Crystals that contain tin and their calculated longitudinal speed of sound, Debye temperature and formation energy

The following table summarises the longitudinal speed of sound, Debye temperature and formation energy of 10 crystals that contain tin, each calculated with PET-OMAD-S as implemented in UPET.

```
crystal,longitudinal speed of sound (km/s),elastic Debye temperature (K),formation energy (eV/atom)
SiSn3 (P-4m2),3.78,210.2,0.10
Si3Sn7 (Imm2),3.58,187.2,0.16
SnPb3Se4 (Pm-3m),3.14,182.9,-0.51
AuPdSn8 (C222),2.98,135.6,-0.21
Na2MgSnSe3S (Cm),3.34,145.1,-0.86
CdCu2SnSe4 (Aem2),3.68,194.9,-0.28
Cd3SnS4 (Pm-3m),4.43,282.9,-0.52
TiSn3Te2Se2S4 (C2/m),3.41,207.7,-0.51
Cu2HgSnSeS3 (Cm),4.01,227.9,-0.31
SiGeSnN4 (I2_12_12_1),7.05,542.5,-0.36
```

In most cases, a higher longitudinal speed of sound goes together with a higher Debye temperature. The trend does not hold for Si3Sn7 and TiSn3Te2Se2S4. Although Si3Sn7 has the higher longitudinal speed of sound of the two (3.58 km/s against 3.41 km/s), its Debye temperature is lower than that of TiSn3Te2Se2S4 (187.2 K against 207.7 K). If the table is split into the 3 crystals that contain silicon and the others, the mean longitudinal speed of sound is 4.80 km/s for the first group and 3.57 km/s for the second. The longitudinal speed of sound ranges from 2.98 km/s for AuPdSn8 to 7.05 km/s for SiGeSnN4.